## Calculated Young's modulus and bulk modulus of crystals of space group P4/mmm

I used Quantum ESPRESSO with LDA to calculate the Young's modulus and bulk modulus of 9 crystals of space group P4/mmm, and the table lists the results. The mean atomic mass is fixed by the formula of each crystal and is therefore not a calculated result.

```
crystal  mean atomic mass (u)  Young's modulus (GPa)  bulk modulus (GPa)
LaSnPb2                 168.0                  74.98                  63
RhIr                    147.6                 541.75                 365
LaSn2Pb                 145.9                  80.89                  66
Ba2TeSe                 120.3                  54.20                  39
Nb2CN                    53.0                 498.97                 342
BaScO2F                  46.7                 211.82                 142
MgCdO2                   42.2                 193.87                 165
ScGaN2                   35.7                 365.13                 220
Ti2CN                    30.4                 536.93                 303
```

Where one crystal has a higher Young's modulus than another, its bulk modulus is in most cases higher too. BaScO2F does not fit this tendency: its Young's modulus is higher than that of MgCdO2 (211.82 GPa against 193.87 GPa), yet its bulk modulus is lower (142 GPa against 165 GPa). The mean bulk modulus is 288 GPa for the 3 crystals that contain nitrogen and 140 GPa for the others.